### Calculated work function and density of states near the Fermi level of films that contain copper

For 9 films that contain copper, the work function and density of states near the Fermi level were calculated with LDA using CP2K. The results are given in the table. The calculations used crystal structures that had been relaxed with PBEsol.

| crystal | crystal structure | film | work function (eV) | DOS within 0.2 eV of the Fermi level (states/eV per atom) |
|---|---|---|---|---|
| InCu3O2(0001) | R-3m | 9.7 Å | 5.010 | 0.06 |
| AlCu(11-20) | WC type | 8.3 Å | 4.250 | 0.36 |
| Al2Cu(110) | antifluorite | 6.1 Å | 4.622 | 0.44 |
| Cu3Sn2Pb3(0001) | – | 11 Å, Cu at the surface | 4.733 | 0.51 |
| CuSe2(001) | Pa-3 | 9.1 Å | 5.194 | 0.65 |
| CoCu2Ag(11-20) | P3m1 | 3.9 Å | 4.780 | 0.67 |
| CuO(101) | – | 8 Å, O at the surface | 5.849 | 0.67 |
| Mn2CuSn(100) | Ama2 | 4.3 Å | 4.508 | 1.01 |
| Ti2CuAg(110) | P4mm | 4.5 Å | 4.439 | 1.31 |

Of the crystals in the table, Ti2CuAg(110) has the highest density of states near the Fermi level (1.31 states/eV per atom) and InCu3O2(0001) the lowest density of states near the Fermi level (0.06 states/eV per atom). In this set of crystals, the work function does not follow the density of states near the Fermi level in any clear way.